## Computed net spin moments per atom for a set of crystals of space group P3m1

The net spin moments per atom in this table belong to 9 crystals of space group P3m1 and result from calculations with LDA in GPAW 26.7.0. You start from structures that were already relaxed with rVV10. The mean atomic mass is not a result of the calculations. It follows directly from the formula.

```
crystal,net moment per atom (μB),mean atomic mass (u)
In3Co2Au3,0.376,132
TaReTeSe3,0.000,122
Re2SeS3,0.000,91
PtReW2S8,0.000,84
ReSnSeS3,0.090,80
Mn2PI,0.014,67
Mn2PBr,0.051,55
Mn2PCl,0.071,44
TiSi3SnC3,0.000,36
```

The series Mn2PCl 0.071 μB, Mn2PBr 0.051 μB, Mn2PI 0.014 μB replaces one element by the next one down its group. The net spin moment per atom drops at each step. Knowing the mean atomic mass of a crystal here tells you little about its net spin moment per atom.